Point defects in crystals that contain sulfur and their calculated defect formation energy, outward shift of the neighbours and maximum shift of a host atom

The table lists the defect formation energy, outward shift of the neighbours and maximum shift of a host atom of 12 point defects in crystals that contain sulfur, calculated with PET-OMat-S in UPET.

```
crystal     crystal structure                                                            defect  defect formation energy (eV)  mean outward shift of neighbours (Å)  max. shift of a host atom (Å)
PtSeS                       –                         S-on-Se antisite, sheet, cell of 36 atoms                         -0.05                                -0.011                          0.041
TaCu3S4                 P-43m                               Cu-on-Ta antisite, cell of 32 atoms                          4.91                                -0.041                          0.080
In5AgSe4S4              P-42m                                S-on-Se antisite, cell of 28 atoms                         -0.02                                -0.051                          0.085
Ni3Pb2S2                 R-3m                        Pb vacancy (6-fold site), cell of 27 atoms                          1.22                                 0.072                          0.085
TiS                   WC type                                Ti-on-S antisite, cell of 36 atoms                          2.65                                 0.097                          0.209
NbCu3Se2S2               Cmm2                                      Nb vacancy, cell of 31 atoms                          5.36                                -0.148                          0.260
Sn2PbSe2S               P-3m1                                      Sn vacancy, cell of 23 atoms                          0.91                                 0.189                          0.323
Cu3TeS3Cl                 R3m                                      Cl vacancy, cell of 31 atoms                          1.85                                 0.375                          0.385
CdHgS2                  P-4m2                                Hg-on-S antisite, cell of 32 atoms                          2.19                                 0.385                          0.401
Al4InCuS8                 R3m  Cu-on-S antisite (next to 2 Al, 1 Cu and 1 In), cell of 28 atoms                          2.79                                -0.081                          1.070
Cd2HgS3                  P3m1                         S vacancy (site 1 of 6), cell of 35 atoms                          1.11                                -0.102                          1.139
Na4MnSN2               P4/mmm                                 S-on-N antisite, cell of 32 atoms                         -1.08                                 0.162                          1.158
```

The maximum shift of a host atom of the S-on-N antisite in Na4MnSN2, 1.158 Å, is the largest maximum shift of a host atom in the set. At the other end lies the S-on-Se antisite in PtSeS, with 0.041 Å. The maximum shift of a host atom shows no systematic dependence on the outward shift of the neighbours among these crystals. Averaged over the 4 crystals that contain selenium, the maximum shift of a host atom is 0.177 Å. For the remaining crystals, the mean is 0.566 Å. The defects considered carry no charge, and the energies refer to exchange of atoms with the pure elements.